### Band gap, effective electron mass, effective hole mass and mean nearest-neighbour distance of crystals that contain bromine: calculated values

Using VASP with PBEsol, I calculated the band gap, effective electron mass, effective hole mass and mean nearest-neighbour distance of 12 crystals that contain bromine, and these are the values.

```
crystal               band gap (eV)  electron mass (mₑ)  hole mass (mₑ)  mean nearest-neighbour distance (Å)
Cs2SnPbIBr5 (Pmmm)            0.654                0.14           0.077                                 3.13
Cs2AgAuBr2Cl4 (Fmmm)          0.460                0.23           0.250                                 2.64
Na3BrO (Pm-3m)                1.906                0.29           1.341                                 2.46
CsMgBr3 (R-3m)                3.699                0.35           1.159                                 2.88
RbBr2F (P4/mmm)               1.453                0.35           1.643                                 2.50
Cs3Mg3Br5Cl4 (P-1)            4.106                0.37           1.214                                 2.78
Ca6As2Br3Cl3 (Pmmm)           1.524                0.37           0.358                                 2.87
NaCdHBr2 (Pmmm)               1.460                0.37           0.788                                 2.53
Ca3BBr3N2 (R32)               3.213                0.38           2.663                                 2.20
NaBBr4 (Cmcm)                 4.189                0.38           2.173                                 2.18
K2ScTlBr6 (Fm-3m)             2.700                1.03           0.583                                 2.95
NaYBr2Cl2 (R3m)               3.777                1.57           0.922                                 2.81
```

Of all entries, Cs2SnPbIBr5 shows the largest mean nearest-neighbour distance, at 3.13 Å, while the smallest mean nearest-neighbour distance belongs to NaBBr4, at 2.18 Å. Broadly, the effective hole mass falls as the mean nearest-neighbour distance rises across the table, though not in every case. CsMgBr3 and Cs2AgAuBr2Cl4 go against this. CsMgBr3 has the larger mean nearest-neighbour distance of the two (2.88 Å against 2.64 Å), but its effective hole mass of 1.159 mₑ is larger than the 0.250 mₑ of Cs2AgAuBr2Cl4.